Computed maximum atomic spin moments of selected crystals of space group P4/mbm

The following table gives calculated maximum atomic spin moments for 11 crystals of space group P4/mbm. The calculations used PBEsol and were carried out with VASP. The mean atomic mass is determined by the formula and is therefore independent of the method used.

| crystal | mean atomic mass (u) | max. spin moment of an atom (μB) |
|---|---|---|
| Pr2Ge2Sn | 109.16 | 2.00 |
| Pr2InGe2 | 108.38 | 2.01 |
| Gd2MgGe2 | 96.81 | 6.82 |
| MnW2B2 | 88.85 | 1.77 |
| Nd2MgCu2 | 87.98 | 3.16 |
| Mn2Ga5 | 65.50 | 2.17 |
| FeMo2B2 | 53.87 | 1.59 |
| MnMo2B2 | 53.69 | 1.95 |
| Sr2NiWO6 | 51.38 | 0.76 |
| MnFeB | 40.53 | 1.16 |
| MnCr2B2 | 36.11 | 0.54 |

The maximum atomic spin moment ranges from 0.54 μB for MnCr2B2 to 6.82 μB for Gd2MgGe2. Crystals with a higher mean atomic mass tend to have a larger maximum atomic spin moment as well, although the relation is not strict. One case that departs from this is Pr2Ge2Sn, whose mean atomic mass of 109.16 u exceeds the 87.98 u of Nd2MgCu2, while its maximum atomic spin moment of 2.00 μB is smaller than the 3.16 μB of Nd2MgCu2. Another exception is found for MnW2B2 and Mn2Ga5. Of the two, MnW2B2 has the higher mean atomic mass, at 88.85 u against 65.50 u, while its maximum atomic spin moment (1.77 μB) is smaller than that of Mn2Ga5 (2.17 μB). Moving down the group does not give a uniform change in the maximum atomic spin moment: MnCr2B2 0.54 μB, MnMo2B2 1.95 μB, MnW2B2 1.77 μB.